For 10 crystals that contain cobalt I computed the formation energy and maximum atomic spin moment with PBE in CP2K. The table gives the results. The mean atomic mass requires no calculation beyond the formula itself.

```
crystal,structure,mean atomic mass (u),formation energy (eV/atom),max. spin moment of an atom (μB)
TiCoO3,R-3,30.96,-2.123,2.6
Ta4Co7Ge6,Im-3m,92.48,-0.212,0.7
Co5Si3Ge2,P4/mmm,52.42,-0.155,0.7
MnFeCo2Ni2Pt2,P4mm,92.02,-0.153,3.7
Fe9CoPt2,P4/mmm,79.31,-0.106,2.9
CoPt,R-3m,127.01,-0.053,2.0
ZnFeCo2,P4/mmm,59.77,-0.043,2.6
Co6RuW,P-6m2,79.81,0.057,0.9
GaInCo2Cu2,P-6m2,71.58,0.125,1.3
Co2RhRu,C2/m,80.46,0.142,1.5
```

For Co5Si3Ge2 the formation energy is −0.155 eV/atom and the maximum atomic spin moment 0.7 μB. For MnFeCo2Ni2Pt2 the formation energy is similar at −0.153 eV/atom, but the maximum atomic spin moment is clearly different at 3.7 μB. There is no clear pattern connecting the maximum atomic spin moment with the formation energy in these data. The 3 crystals that contain iron have a mean maximum atomic spin moment of 3.1 μB, the others one of 1.4 μB.